# Results for point defects in crystals that contain indium: substitution energy and maximum gap near the Fermi level

This table lists the substitution energy and maximum gap near the Fermi level of 7 point defects in crystals that contain indium, as calculated with PBEsol in GPAW 26.7.0.

| crystal | crystal structure | defect | substitution energy (eV) | max. gap near the Fermi level (eV) |
|---|---|---|---|---|
| In3AsP2 | I-4m2 | S-doped, cell of 30 atoms | 0.025 | 0.21 |
| InAlSb2 | R3m | Ge-doped, cell of 28 atoms | 0.767 | 0.42 |
| AlIn4P5 | I-4 | Te-doped, cell of 30 atoms | 1.046 | 0.93 |
| Al2InAs3 | C222 | P-doped, cell of 24 atoms | −0.179 | 1.12 |
| ScAlIn2O6 | R3 | Pb-doped, cell of 40 atoms | 7.481 | 1.45 |
| AlInO3 | R32 | Cd-doped, cell of 40 atoms | 2.839 | 2.28 |
| ScAl2InO6 | P-3m1 | Cl-doped, cell of 40 atoms | 5.252 | 2.54 |

Substitution energy ranges from −0.179 eV for P-doped Al2InAs3 to 7.481 eV for Pb-doped ScAlIn2O6. In most cases, the crystals whose maximum gap near the Fermi level is larger also have a higher substitution energy. Not every pair follows this. For P-doped Al2InAs3, the maximum gap near the Fermi level is larger than for Ge-doped InAlSb2 (1.12 eV against 0.42 eV), but the substitution energy is lower (−0.179 eV against 0.767 eV). The 3 crystals that contain oxygen have a mean substitution energy of 5.191 eV, the others one of 0.415 eV.